Calculated elastic constant C33 and transverse speed of sound for crystals of three elements

This brief covers 18 crystals of three elements. Their elastic constant C33 and transverse speed of sound were calculated with PBEsol, run in the unnamed code.

| crystal | structure | C33 (GPa) | transverse speed of sound (km/s) |
|---|---|---|---|
| AgSnBi | R-3m | 64.8 | 1.308 |
| ScInTe2 | R-3m | 65.9 | 2.037 |
| ScCuSe2 | I-42d | 78.8 | 1.356 |
| CaMg2As2 | P-3m1 | 88.0 | 3.314 |
| Ga2SbP | I-42d | 102.6 | 2.835 |
| YAgGe | P-62m | 160.0 | 2.781 |
| ScHfAl | P4/nmm | 163.1 | 1.881 |
| Ta2CuW | P4/mmm | 310.9 | 2.104 |
| Ti6NO2 | P-31m | 363.3 | 4.497 |
| CuIr2W | P4/mmm | 366.8 | 2.720 |
| WMoGe | R3m | 389.3 | 1.952 |
| HfNbN | P3m1 | 429.0 | 3.250 |
| AlNiRu | P3m1 | 440.5 | 3.396 |
| Ta4NbC4 | I4/m | 660.7 | 3.731 |
| TaMo3N4 | P-3m1 | 793.8 | 4.605 |
| Ti3MoN4 | P-6m2 | 828.0 | 5.442 |
| TaMoN2 | P6_3/mmc | 832.2 | 4.612 |
| WMo2C3 | P-6m2 | 924.0 | 4.896 |

As a tendency, a higher transverse speed of sound goes with a higher elastic constant C33. CaMg2As2 and WMoGe run against this: CaMg2As2 has the higher transverse speed of sound (3.314 km/s against 1.952 km/s), yet its elastic constant C33 is lower, 88.0 GPa against 389.3 GPa. The 5 crystals that contain nitrogen have a mean transverse speed of sound of 4.481 km/s, against 2.639 km/s for the others.